Here are calculated surface energy, electron affinity, ionisation energy and minimum direct gap for 17 films with (11-20) faces that contain arsenic. The calculations were done with PBEsol in Quantum ESPRESSO.

| crystal | crystal structure | film | surface energy (J/m²) | electron affinity (eV) | ionisation energy (eV) | minimum direct gap (eV) |
|---|---|---|---|---|---|---|
| AlGaAsN(11-20) | P3m1 | 3.5 Å | 0.223 | 3.20 | 5.390 | 2.186 |
| GaIn2AsN2(11-20) | P3m1 | 7.2 Å | 0.391 | 4.48 | 4.745 | 0.387 |
| In5Sb3AsP(11-20) | R3m | 8.9 Å | 0.426 | 3.96 | 4.752 | 0.789 |
| GaIn4As4P(11-20) | R3m | 4.2 Å | 0.470 | 3.66 | 5.202 | 1.692 |
| In5SbAs4(11-20) | R3m | 8.7 Å | 0.482 | 4.05 | 4.834 | 0.781 |
| ZnAlAsSe(11-20) | R3m | 4.0 Å | 0.507 | 3.35 | 5.751 | 2.446 |
| Ga2In3As3P2(11-20) | R3m | 4.1 Å | 0.518 | 3.69 | 5.286 | 1.782 |
| Ga2In3As5(11-20) | R3m | 8.4 Å | 0.534 | 3.99 | 4.950 | 0.965 |
| Al2Ga2SbAs3(11-20) | R3m | 4.1 Å | 0.558 | 3.75 | 5.309 | 1.613 |
| AlIn2As3(11-20) | P3m1 | 8.4 Å | 0.574 | 3.99 | 5.089 | 1.134 |
| BaSrZnAs2(11-20) | P3m1 | 4.4 Å | 0.584 | 2.77 | 3.035 | 0.299 |
| Ga3In2As5(11-20) | R3m | 6.2 Å | 0.621 | 4.72 | 4.996 | 0.586 |
| AlInAs2(11-20) | R3m | 10.4 Å | 0.622 | 4.36 | 5.113 | 1.135 |
| Ga2AsP(11-20) | P3m1 | 7.8 Å | 0.658 | 3.88 | 5.361 | 1.747 |
| Ga4InAs2P3(11-20) | R3m | 7.9 Å | 0.704 | 4.10 | 5.179 | 1.508 |
| Ga3AsP2(11-20) | P3m1 | 7.8 Å | 0.781 | 4.17 | 5.213 | 1.472 |
| Al5As4P(11-20) | R3m | 6.0 Å | 0.888 | 5.17 | 5.417 | 0.274 |

Of all entries, ZnAlAsSe(11-20) has the highest ionisation energy, at 5.751 eV, and BaSrZnAs2(11-20) has the lowest, at 3.035 eV. Where the ionisation energy is higher, the minimum direct gap is usually larger too. One exception is Al5As4P(11-20): its ionisation energy is higher than that of AlInAs2(11-20) (5.417 eV against 5.113 eV), yet its minimum direct gap is smaller (0.274 eV against 1.135 eV). With almost equal ionisation energies, 5.390 eV for AlGaAsN(11-20) and 5.417 eV for Al5As4P(11-20), the two still differ clearly in minimum direct gap: 2.186 eV against 0.274 eV.